## Films that contain copper, work function and density of states near the Fermi level

We calculated work function and density of states near the Fermi level for 8 films that contain copper with BLYP, running VASP 6.6.1. The values follow. Before these calculations, all structures had been relaxed with PBEsol.

| crystal | crystal structure | film | work function (eV) | DOS within 0.2 eV of the Fermi level (states/eV per atom) |
|---|---|---|---|---|
| CuO(101) | P4_2/mmc | 7.6 Å | 5.2 | 0.7 |
| TlCu2Se2(100) | I4/mmm | 5.7 Å | 4.9 | 0.5 |
| CoCuRu(001) | – | 11 Å, Ru at the surface | 4.9 | 1.0 |
| Cu2GeSe2S(010) | Imm2 | 11.5 Å | 4.6 | 0.2 |
| CoNiCu(001) | – | 11 Å, Ni at the surface | 4.4 | 1.2 |
| CoCuAg(001) | – | 11 Å, Ag at the surface | 4.4 | 0.8 |
| CoCu2(001) | – | 11 Å, Cu at the surface | 4.3 | 0.9 |
| CuAuSn2(010) | Imm2 | 15.7 Å | 4.2 | 0.4 |

Density of states near the Fermi level and work function show no clear relation in this table. At the ends of the work function range stand CuAuSn2(010), with 4.2 eV, and CuO(101), with 5.2 eV.